# On the elastic constant C44, Poisson's ratio and bulk modulus of crystals of space group P4/mmm

Calculations with EAM in LAMMPS 22 Jul 2025 gave the elastic constant C44, Poisson's ratio and bulk modulus listed here for 12 crystals of space group P4/mmm.

| crystal | C44 (GPa) | Poisson's ratio | bulk modulus (GPa) |
|---|---|---|---|
| W3Mo | 146.6 | 0.2837 | 294.10 |
| CoMo3 | 103.1 | 0.2888 | 200.42 |
| TaW2Mo | 128.2 | 0.2992 | 265.02 |
| Ta3W | 101.1 | 0.3313 | 216.97 |
| Co7Pd6Pt | 96.1 | 0.3519 | 195.57 |
| Al9CuAg2 | 37.3 | 0.3571 | 99.45 |
| NiAg | 58.6 | 0.3656 | 127.08 |
| Fe9Pd2Pt | 82.1 | 0.3669 | 145.66 |
| FeCo6Pt | 99.4 | 0.3689 | 175.37 |
| FeAgPd6 | 69.5 | 0.3774 | 181.52 |
| ZrAg5 | 51.7 | 0.3808 | 99.07 |
| CoCu6Ag | 46.7 | 0.3838 | 115.46 |

A higher elastic constant C44 tended to go with a higher bulk modulus. This did not hold for CoMo3 and Ta3W. CoMo3 had a higher elastic constant C44 (103.1 GPa, against 101.1 GPa for Ta3W), and yet its bulk modulus was lower: 200.42 GPa against 216.97 GPa.

The lowest elastic constant C44 in the table belonged to Al9CuAg2 (37.3 GPa), the highest to W3Mo (146.6 GPa). Across the table, the 5 crystals that contain silver had a mean elastic constant C44 of 52.8 GPa, and the others one of 108.1 GPa.